**Effective electron mass, effective hole mass and minimum direct gap of crystals that contain germanium: calculated values**

For 9 crystals that contain germanium, the effective electron mass, effective hole mass and minimum direct gap were computed with rSCAN in VASP 6.6.1, and the results appear in the table. All crystal structures had been relaxed beforehand using r2SCAN. No calculation was needed for the mean atomic mass, which followed from each formula.

\begin{tabular}{lrrrr}
\hline
crystal & electron mass (mₑ) & mean atomic mass (u) & hole mass (mₑ) & minimum direct gap (eV) \\
\hline
ScGe2SbTe5 (Cm) & 0.113 & 105.55 & 0.19 & 0.5 \\
Si14GeSn (P-4m2) & 0.270 & 36.53 & 0.21 & 0.5 \\
SiGeAs2O (P2\_1) & 0.374 & 53.31 & 0.62 & 1.4 \\
Zr3GeO8 (Pmmm) & 1.006 & 39.52 & 1.05 & 1.6 \\
SiGeP2O (P2\_1) & 0.428 & 35.73 & 0.77 & 1.8 \\
SiGeSn2O8 (Pmmm) & 0.249 & 38.84 & 1.60 & 2.0 \\
SiGe5N8 (R-3m) & 0.386 & 35.95 & 0.77 & 2.7 \\
HfGeO4 (C2/m) & 0.482 & 52.52 & 2.34 & 4.5 \\
ZrSi2GeO8 (Cm) & 0.592 & 29.00 & 2.57 & 4.8 \\
\hline
\end{tabular}

Among these crystals, Zr3GeO8 had the largest effective electron mass, at 1.006 mₑ, and ScGe2SbTe5 the smallest, at 0.113 mₑ. Where the effective electron mass was larger, the effective hole mass was usually larger too. Not every pair followed this tendency. SiGeP2O had the larger effective electron mass (0.428 mₑ against 0.249 mₑ for SiGeSn2O8), yet its effective hole mass was smaller: 0.77 mₑ against 1.60 mₑ. The expected order also failed to hold for Zr3GeO8 and HfGeO4. It was Zr3GeO8 that had the larger effective electron mass, 1.006 mₑ against 0.482 mₑ, but the effective hole mass of Zr3GeO8 was smaller, 1.05 mₑ against 2.34 mₑ for HfGeO4.